**Data: elastic constant C12, maximum zone-centre phonon frequency without LO shift and density of crystals of three elements**

The table lists elastic constant C12, maximum zone-centre phonon frequency without LO shift and density for 8 crystals of three elements, calculated with MACE-MPA-0 in MACE 0.3.16.

| crystal | structure | C12 (GPa) | max. phonon at Γ, no LO shift (cm⁻¹) | density (g/cm³) |
|---|---|---|---|---|
| LaGd3O6 | P3m1 | 131.2 | 520 | 7.84 |
| Hf3V2N5 | R-3m | 163.1 | 481 | 11.16 |
| CoMoSi2 | P4/mmm | 182.1 | 318 | 7.21 |
| Ni2MoSn | Heusler | 214.0 | 179 | 9.71 |
| Al3FePt4 | P3m1 | 133.0 | 365 | 12.90 |
| CdPbO3 | cubic perovskite | 42.4 | 712 | 8.27 |
| GaCuS2 | P3m1 | 56.6 | 353 | 4.24 |
| CoIrMo2 | P3m1 | 230.6 | 192 | 13.09 |

The maximum zone-centre phonon frequency without LO shift of CdPbO3, 712 cm⁻¹, is the highest in the table. That of Ni2MoSn, 179 cm⁻¹, is the lowest. The table shows a tendency toward a lower maximum zone-centre phonon frequency without LO shift in crystals with a higher elastic constant C12.

One exception: Hf3V2N5, with elastic constant C12 163.1 GPa, has a maximum zone-centre phonon frequency without LO shift of 481 cm⁻¹, while GaCuS2, with elastic constant C12 56.6 GPa, has 353 cm⁻¹. So Hf3V2N5 has the higher elastic constant C12 but its maximum zone-centre phonon frequency without LO shift is higher. The 3 crystals that contain molybdenum have a mean maximum zone-centre phonon frequency without LO shift of 230 cm⁻¹, the others one of 486 cm⁻¹.